Minimum direct gap, effective electron mass and formation energy in crystals that contain selenium

The table lists the minimum direct gap, effective electron mass and formation energy of 8 crystals that contain selenium, calculated with LDA in VASP 6.6.1.

| crystal | minimum direct gap (eV) | electron mass (mₑ) | formation energy (eV/atom) |
|---|---|---|---|
| Na2Li2TeSe (P4mm) | 2.020 | 0.26 | -1.10 |
| Zn2Cd2SeS3 (Pmm2) | 1.041 | 0.12 | -0.72 |
| K2Sn2Se5 (C2/c) | 0.970 | 0.45 | -0.72 |
| Al4TeSe2S (P3m1) | 1.233 | 0.52 | -0.62 |
| Cd4PbSeS4 (I-4m2) | 0.981 | 0.19 | -0.56 |
| Ga4In4Se7S (P3m1) | 0.386 | 0.08 | -0.51 |
| Zn3Te2Se (P3m1) | 0.557 | 0.09 | -0.46 |
| B2SeC (I-42d) | 0.578 | 0.32 | 0.04 |

The formation energy ranges from -1.10 eV/atom for Na2Li2TeSe to 0.04 eV/atom for B2SeC. Crystals with a larger minimum direct gap generally have a lower formation energy. Contrary to this tendency, the formation energy of B2SeC (0.04 eV/atom) is higher than that of Ga4In4Se7S (-0.51 eV/atom), even though the minimum direct gap of B2SeC (0.578 eV) is larger than that of Ga4In4Se7S (0.386 eV).

Calculations of this kind do not establish whether all of these crystals can be synthesized, and some of them exist only hypothetically.